## Calculated band gaps for crystals that contain magnesium

Using GPAW and LDA, I worked out the band gaps of 10 crystals that contain magnesium. The results are gathered in the table. The atomic positions and cells had been relaxed with PBEsol before I ran these calculations. No calculation lies behind the mean atomic mass. The formula fixes it.

<table>
<tr><th>crystal</th><th>mean atomic mass (u)</th><th>band gap (eV)</th></tr>
<tr><td>Mg2Cd2SeS3 (Amm2)</td><td>56.07</td><td>1.455</td></tr>
<tr><td>Mg2Zn3PbTe6 (P3m1)</td><td>101.46</td><td>0.927</td></tr>
<tr><td>Na2Mg2SbAs (Pmma)</td><td>48.55</td><td>0.857</td></tr>
<tr><td>MgTe (NiAs type)</td><td>75.95</td><td>0.767</td></tr>
<tr><td>Mg4Ta2Se9 (P-3c1)</td><td>77.99</td><td>0.405</td></tr>
<tr><td>LiMg2Pt (Heusler)</td><td>62.66</td><td>0.000</td></tr>
<tr><td>MgCuSe2 (Pmn2_1)</td><td>61.45</td><td>0.000</td></tr>
<tr><td>MgCd3Sn2O6 (P3m1)</td><td>57.91</td><td>0.000</td></tr>
<tr><td>MgZrBi2 (R-3m)</td><td>133.37</td><td>0.000</td></tr>
<tr><td>Mg2Be9Ga (P-62m)</td><td>16.62</td><td>0.000</td></tr>
</table>

In this table I find no clear connection between the mean atomic mass and the band gap. Band gaps calculated with LDA are usually smaller than measured ones.